## Crystals that contain copper: density of states near the Fermi level and density

Calculations with VASP at the optB86b-vdW level have now been completed for 17 crystals that contain copper, and the table gives their density of states near the Fermi level and density.

```json
[
  {"crystal": "Ti2Cu3Ag", "structure": "P3m1", "DOS within 0.2 eV of the Fermi level (states/eV per atom)": 0.8, "density (g/cm³)": 7.63},
  {"crystal": "TiCu7", "structure": "Fm-3m", "DOS within 0.2 eV of the Fermi level (states/eV per atom)": 0.7, "density (g/cm³)": 8.26},
  {"crystal": "ZnNiCu2", "structure": "P4/mmm", "DOS within 0.2 eV of the Fermi level (states/eV per atom)": 0.3, "density (g/cm³)": 8.88},
  {"crystal": "YCu", "structure": "CsCl type", "DOS within 0.2 eV of the Fermi level (states/eV per atom)": 0.6, "density (g/cm³)": 6.18},
  {"crystal": "AlCu", "structure": "CsCl type", "DOS within 0.2 eV of the Fermi level (states/eV per atom)": 0.3, "density (g/cm³)": 5.70},
  {"crystal": "HfAlCoCu", "structure": "Pmm2", "DOS within 0.2 eV of the Fermi level (states/eV per atom)": 0.7, "density (g/cm³)": 9.45},
  {"crystal": "In2Ni3Cu", "structure": "P-6m2", "DOS within 0.2 eV of the Fermi level (states/eV per atom)": 0.5, "density (g/cm³)": 8.20},
  {"crystal": "Cu3Ag", "structure": "I4/mmm", "DOS within 0.2 eV of the Fermi level (states/eV per atom)": 0.3, "density (g/cm³)": 9.46},
  {"crystal": "CdCuO2", "structure": "R3m", "DOS within 0.2 eV of the Fermi level (states/eV per atom)": 0.8, "density (g/cm³)": 6.26},
  {"crystal": "Cu3Pd", "structure": "Cu3Au type", "DOS within 0.2 eV of the Fermi level (states/eV per atom)": 0.4, "density (g/cm³)": 9.83},
  {"crystal": "InCuAgPd", "structure": "P3m1", "DOS within 0.2 eV of the Fermi level (states/eV per atom)": 0.3, "density (g/cm³)": 9.80},
  {"crystal": "Cu2ZnSnS4", "structure": "P-42m", "DOS within 0.2 eV of the Fermi level (states/eV per atom)": 0.1, "density (g/cm³)": 4.56},
  {"crystal": "TaAlCoCu", "structure": "Pmm2", "DOS within 0.2 eV of the Fermi level (states/eV per atom)": 0.7, "density (g/cm³)": 10.05},
  {"crystal": "Hf2Cu", "structure": "I4/mmm", "DOS within 0.2 eV of the Fermi level (states/eV per atom)": 0.5, "density (g/cm³)": 12.68},
  {"crystal": "Cu3Sn", "structure": "Pmmn", "DOS within 0.2 eV of the Fermi level (states/eV per atom)": 0.3, "density (g/cm³)": 8.99},
  {"crystal": "Al2Ni3Cu", "structure": "P4/mmm", "DOS within 0.2 eV of the Fermi level (states/eV per atom)": 0.5, "density (g/cm³)": 7.00},
  {"crystal": "Al2Cu", "structure": "I4/mcm", "DOS within 0.2 eV of the Fermi level (states/eV per atom)": 0.3, "density (g/cm³)": 4.41}
]
```

The highest density in the table belongs to Hf2Cu, at 12.68 g/cm³, and the lowest to Al2Cu, at 4.41 g/cm³. As far as this table goes, knowing the density of states near the Fermi level says little about the density.

Some of these crystals exist only on paper, and calculations like these do not tell whether all of them can be made.